The values below are substitution energy, distance to the site's neighbours and change in volume per atom of 11 point defects in crystals that contain sulfur, computed with PBE+D3(BJ) as implemented in GPAW 26.7.0.

```json
[
  {"crystal": "MoSnS4", "crystal structure": "P-6m2", "defect": "In-doped, cell of 24 atoms", "substitution energy (eV)": 0.176, "mean distance to neighbours (Å)": 2.57, "change in volume (%)": 0.0},
  {"crystal": "ZrHf3Se3S5", "crystal structure": "Pm", "defect": "I-doped, cell of 24 atoms", "substitution energy (eV)": 0.713, "mean distance to neighbours (Å)": 2.93, "change in volume (%)": 3.0},
  {"crystal": "WMoSeS3", "crystal structure": "Pm", "defect": "Br-doped, cell of 24 atoms", "substitution energy (eV)": 1.046, "mean distance to neighbours (Å)": 2.63, "change in volume (%)": 0.1},
  {"crystal": "Ga4Te2SeS", "crystal structure": "P3m1", "defect": "Si-doped, cell of 32 atoms", "substitution energy (eV)": 1.262, "mean distance to neighbours (Å)": 2.54, "change in volume (%)": -0.3},
  {"crystal": "ZrHfSe2S2", "crystal structure": "P-3m1", "defect": "Te-doped, cell of 24 atoms", "substitution energy (eV)": 1.371, "mean distance to neighbours (Å)": 2.87, "change in volume (%)": 2.7},
  {"crystal": "Sn4Se3S5", "crystal structure": "Cm", "defect": "Sb-doped, cell of 24 atoms", "substitution energy (eV)": 1.459, "mean distance to neighbours (Å)": 2.99, "change in volume (%)": 0.2},
  {"crystal": "Mo2SeS3", "crystal structure": "P-6m2", "defect": "Re-doped, cell of 36 atoms", "substitution energy (eV)": 1.635, "mean distance to neighbours (Å)": 2.45, "change in volume (%)": -0.7},
  {"crystal": "Al4TeSeS2", "crystal structure": "P3m1", "defect": "Si-doped, cell of 32 atoms", "substitution energy (eV)": 1.888, "mean distance to neighbours (Å)": 2.34, "change in volume (%)": -0.7},
  {"crystal": "WMoS4", "crystal structure": "R3m", "defect": "As-doped, +1% biaxial strain in the (0001) plane, cell of 24 atoms", "substitution energy (eV)": 2.039, "mean distance to neighbours (Å)": 2.54, "change in volume (%)": -1.7},
  {"crystal": "WMo3Se2S6", "crystal structure": "Pmm2", "defect": "Bi-doped, cell of 24 atoms", "substitution energy (eV)": 2.089, "mean distance to neighbours (Å)": 2.86, "change in volume (%)": 2.6},
  {"crystal": "TaWS4", "crystal structure": "P-6m2", "defect": "La-doped, cell of 24 atoms", "substitution energy (eV)": 2.268, "mean distance to neighbours (Å)": 2.68, "change in volume (%)": 5.8}
]
```

Sorting by distance to the site's neighbours gives no clear order in substitution energy. Averaged over the 4 crystals that contain tungsten, the substitution energy is 1.861 eV, compared with 1.215 eV for the rest.

Neutral defects are assumed throughout, and atoms are exchanged with the pure elements in computing their energies.